Crystals of two elements: mean nearest-neighbour distance, formation energy and maximum zone-centre phonon frequency without LO shift

Below are the mean nearest-neighbour distance, formation energy and maximum zone-centre phonon frequency without LO shift of 8 crystals of two elements. They were calculated with SIESTA 5.4.2, using AM05. Mean atomic masses were taken from the formulas and did not come from the calculations.

| crystal | mean nearest-neighbour distance (Å) | formation energy (eV/atom) | mean atomic mass (u) | max. phonon at Γ, no LO shift (cm⁻¹) |
|---|---|---|---|---|
| SrLa (R-3m) | 3.848 | 0.111 | 113.3 | 111.95 |
| LaMg (CsCl type) | 3.396 | -0.100 | 81.6 | 210.45 |
| Ca3In2 (P4/mbm) | 3.229 | -0.420 | 70.0 | 189.86 |
| CaAl2 (I4/mmm) | 2.909 | -0.115 | 31.3 | 274.27 |
| TaMo (CsCl type) | 2.769 | -0.188 | 138.4 | 230.19 |
| NiRu2 (P-3m1) | 2.586 | 0.152 | 86.9 | 254.28 |
| GaAs (zinc blende) | 2.472 | -0.346 | 72.3 | 268.34 |
| SiGe (zinc blende) | 2.417 | 0.021 | 50.4 | 411.30 |

The calculated mean nearest-neighbour distance was largest for SrLa (3.848 Å) and smallest for SiGe (2.417 Å). Crystals with a larger mean nearest-neighbour distance mostly had a lower maximum zone-centre phonon frequency without LO shift. CaAl2 was an exception when compared with NiRu2. Its mean nearest-neighbour distance was larger, 2.909 Å against 2.586 Å, and yet its maximum zone-centre phonon frequency without LO shift was higher, 274.27 cm⁻¹ against 254.28 cm⁻¹.